### Table: volume per atom and band gap for crystals of three elements

In this table you will find 16 crystals of three elements. I computed their volume per atom and band gap with r2SCAN+D3(BJ), running the unnamed code.

```
crystal                    volume per atom (Å³)  band gap (eV)
MgZnO2 (Pmc2_1)                           11.67            2.7
RbWO3 (cubic perovskite)                  12.42            0.0
Hf3WO8 (P-4m2)                            10.67            0.0
B2AsN (Amm2)                              13.60            0.5
CdSn5O6 (Pmm2)                            16.79            0.0
Hf2SeS3 (P-3m1)                           23.14            1.1
Sc3InN4 (P-6m2)                           13.58            1.8
MoTeSe (P-6m2)                            22.81            0.5
Zn3CdS4 (P-43m)                           20.60            2.4
BeIBr (Ima2)                              31.04            5.0
GaInSe2 (R3m)                             26.89            0.9
GaInS3 (R-3)                              19.91            1.1
Sn3Se5S (Cm)                              25.80            1.0
Ga2SeS4 (C2/m)                            22.09            1.7
YIn3O6 (R3)                               13.09            2.6
SrGeO3 (cubic perovskite)                 10.90            1.1
```

Of the crystals in the table, BeIBr has the largest volume per atom (31.04 Å³) and Hf3WO8 the smallest (10.67 Å³). In this set, the band gap and the volume per atom appear to vary independently of each other. If I average the volume per atom over the 6 crystals that contain oxygen, I get 12.59 Å³. For the rest the mean is 21.95 Å³.